Calculations with PET-OMat-S in UPET gave the elastic constant C33, shear modulus and bulk modulus of the 13 crystals of space group P4/mmm listed here. Some of these crystals exist only on paper, and calculations of this kind did not show whether all of them can be made.

```
crystal     C33 (GPa)  shear modulus (GPa)  bulk modulus (GPa)
YScN2             340               130.26               170.1
MnNi5Ir6          329               130.02               250.8
MnFe3Pt2          318               117.92               229.2
Ba2TiNbO6         287                95.41               161.5
Mn2Fe5Co3         243                81.26               182.2
MnCr2Fe           201                75.66               158.5
Sr2FePtO6         209                61.72               136.0
KYCr2O6           320                60.84               156.4
Ba2CeWS6          132                27.00                61.3
Al6CoAg4Pt        108                20.20               103.4
Na2AgN            146                15.25                31.5
CsSnI2Cl           43                 8.13                17.9
K3BaSe2Cl          49                 6.82                18.4
```

No crystal in the table exceeded YScN2 in shear modulus, which came to 130.26 GPa, and none fell below K3BaSe2Cl, at 6.82 GPa. A higher shear modulus mostly went together with a higher bulk modulus. An exception was YScN2: its shear modulus of 130.26 GPa was higher than the 117.92 GPa of MnFe3Pt2, yet its bulk modulus, 170.1 GPa, was lower than that of MnFe3Pt2, 229.2 GPa. A mean shear modulus of 101.22 GPa was found for the 4 crystals that contain manganese, compared with 47.29 GPa for the remainder.